Point defects in crystals that contain oxygen and their outward shift of the neighbours, maximum shift of a host atom and maximum gap near the Fermi level

The table below lists the outward shift of the neighbours, maximum shift of a host atom and maximum gap near the Fermi level of 9 point defects in crystals that contain oxygen, as calculated with PBEsol in Quantum ESPRESSO.

```
crystal	crystal structure	defect	mean outward shift of neighbours (Å)	max. shift of a host atom (Å)	max. gap near the Fermi level (eV)
FeBO3	R-3c	B vacancy, cell of 39 atoms	0.25	0.3	0.28
SiGeSn2O8	Immm	Ge-on-Sn antisite, cell of 24 atoms	-0.09	0.1	1.16
MgZnO2	P-6m2	Zn-on-Mg antisite, cell of 32 atoms	0.02	0.0	1.17
YVO4	I4_1/amd	V-on-Y antisite, cell of 36 atoms	-0.06	0.5	1.68
TiO2	I4_1/amd	Ti vacancy, cell of 29 atoms	0.19	0.4	2.11
BaTiO3	Amm2	Ti vacancy, cell of 29 atoms	0.19	0.3	2.46
CaMgO4	P2_1/c	Ca vacancy, cell of 23 atoms	0.31	0.4	2.63
LiNbO3	R-3	Nb-on-Li antisite, cell of 40 atoms	-0.09	0.2	2.77
SiO2	P4_2/mnm	O vacancy, cell of 23 atoms	-0.05	0.1	3.60
```

Sorting the crystals by maximum gap near the Fermi level gives no recognizable order in the outward shift of the neighbours. Of the crystals listed, the O vacancy in SiO2 has the largest maximum gap near the Fermi level, 3.60 eV, and the B vacancy in FeBO3 the smallest, 0.28 eV.